# Results for crystals of space group R3m that contain sulfur: elastic constant C44, elastic constant C12, formation energy and density

The table below lists the elastic constant C44, elastic constant C12, formation energy and density of 11 crystals of space group R3m that contain sulfur, all calculated with SevenNet-0 in SevenNet 0.13.0.

```
crystal    C44 (GPa)  C12 (GPa)  formation energy (eV/atom)  density (g/cm³)
K5AuCS          0.01          9                     -0.0893              2.2
Mg4CdS5        17.92         39                     -1.2559              2.6
Mg2SeS         14.89         36                     -1.3257              2.6
KVS2           24.59         40                     -1.0129              3.1
MgZn4S5        24.29         51                     -0.9254              3.6
VSn3TeS7       13.95         21                     -0.4609              4.3
ZrSn3TeS7      12.00         20                     -0.6304              4.4
GeSn3TeS7      15.78         21                     -0.3073              4.4
MoSn3TeS7      13.61         19                     -0.4226              4.5
NaGdSeS        16.93         26                     -1.7833              4.8
In4CdSb4S      10.83         29                     -0.2036              5.2
```

- On the whole, the elastic constant C44 and the elastic constant C12 go up together: a higher elastic constant C44 tends to come with a higher elastic constant C12.
- VSn3TeS7 and In4CdSb4S do not follow this. The elastic constant C44 of VSn3TeS7 is higher (13.95 GPa versus 10.83 GPa), but its elastic constant C12 of 21 GPa is lower than the 29 GPa of In4CdSb4S.
- The same happens with NaGdSeS and Mg2SeS. Of the two, NaGdSeS has the higher elastic constant C44 (16.93 GPa vs. 14.89 GPa), while its elastic constant C12 (26 GPa) is lower than that of Mg2SeS (36 GPa).
- The highest elastic constant C44 in the table belongs to KVS2 (24.59 GPa), the lowest elastic constant C44 to K5AuCS (0.01 GPa).